What follows is a table of 7 point defects in crystals that contain zinc. For each, the distance to the site's neighbours, maximum gap near the Fermi level and change in volume per atom come from calculations with r2SCAN, carried out in VASP 6.6.1.

```
crystal   crystal structure                     defect  mean distance to neighbours (Å)  max. gap near the Fermi level (eV)  change in volume (%)
ZnS                  P6_3mc                    12.5% P                            2.375                               1.516                   0.1
Zn3Te2Se               P3m1                   16.7% Ga                            2.775                               0.643                   3.1
ZnCdO2                  R3m  F-doped, cell of 28 atoms                            2.259                               0.305                   0.9
Zn6Te5Se               P31m                   16.7% In                            2.910                               1.051                   6.2
Zn4Se3S                  Cm                   8.33% As                            2.402                               1.833                  −0.2
CdZnS2                P-4m2                     25% In                            2.600                               1.461                   2.3
Zn5Cd3S8               P3m1                   12.5% Cl                            2.656                               0.773                   4.1
```

The distance to the site's neighbours ranges from 2.259 Å for F-doped ZnCdO2 up to 2.910 Å for Zn6Te5Se with 16.7% In. There is a general tendency in the table for a larger change in volume per atom to go along with a larger distance to the site's neighbours. The tendency does not hold everywhere. Compared with Zn4Se3S with 8.33% As, F-doped ZnCdO2 has a larger change in volume per atom (0.9 % against −0.2 %) but a smaller distance to the site's neighbours (2.259 Å against 2.402 Å).